## Effective electron masses computed for crystals that contain arsenic

Listed below are the effective electron masses of 7 crystals that contain arsenic, as calculated using PBEsol and the PySCF code. The crystal structures had previously been relaxed with PBE. Unlike the other columns, the mean atomic mass is determined by the formula alone and is not a result of the calculations.

```
crystal    structure  mean atomic mass (u)  electron mass (mₑ)
Al4AsP3        P-43m                    34               0.290
Al4As3P        P-43m                    45               0.304
Al4SbAsP2       Amm2                    46               0.282
Al4SbAsP2       Pmm2                    46               0.262
Al5SbAs3P       Imm2                    51               0.199
Al2SbAs          R3m                    63               0.084
RuAsP         Pmn2_1                    69               0.759
```

We find no systematic dependence of the effective electron mass on the mean atomic mass among these crystals.